For this exercise we calculated the birefringence, volume per atom and minimum optical phonon frequency of 8 crystals that contain oxygen with r2SCAN, using the unnamed code, and collected the results in the table.

| crystal | structure | birefringence, extraordinary less ordinary index | volume per atom (Å³) | min. optical phonon at Γ (cm⁻¹) |
|---|---|---|---|---|
| SiO2 | Pa-3 | 0.00 | 7.3 | 345 |
| HfZn2SiO6 | R3 | -0.03 | 10.0 | 67 |
| NbBO4 | I4_1/amd | -0.01 | 8.9 | 150 |
| CaCO3 | R-3c | -0.17 | 12.3 | 97 |
| Ba2LaSbO6 | Fm-3m | 0.00 | 16.3 | -110 |
| MgO | wurtzite | 0.03 | 11.8 | 198 |
| SnO2 | P6_222 | 0.02 | 22.7 | -91 |
| Ba2TiSiO6 | Fm-3m | 0.00 | 11.7 | 85 |

Of the crystals in the table, SiO2 has the highest minimum optical phonon frequency, 345 cm⁻¹, and Ba2LaSbO6 has the lowest, -110 cm⁻¹. Compare the volume per atom with the minimum optical phonon frequency: where the first is larger, the second is usually lower. CaCO3 and HfZn2SiO6 go against this. The volume per atom is larger for CaCO3 (12.3 Å³) than for HfZn2SiO6 (10.0 Å³), whereas the minimum optical phonon frequency of CaCO3, 97 cm⁻¹, is higher than that of HfZn2SiO6, 67 cm⁻¹. Look for negative entries in the phonon table. By convention these are imaginary frequencies, and an imaginary frequency tells us that the structure is not stable as given. Whether all of these crystals can be made is not something these calculations can show, and some of them exist only on paper.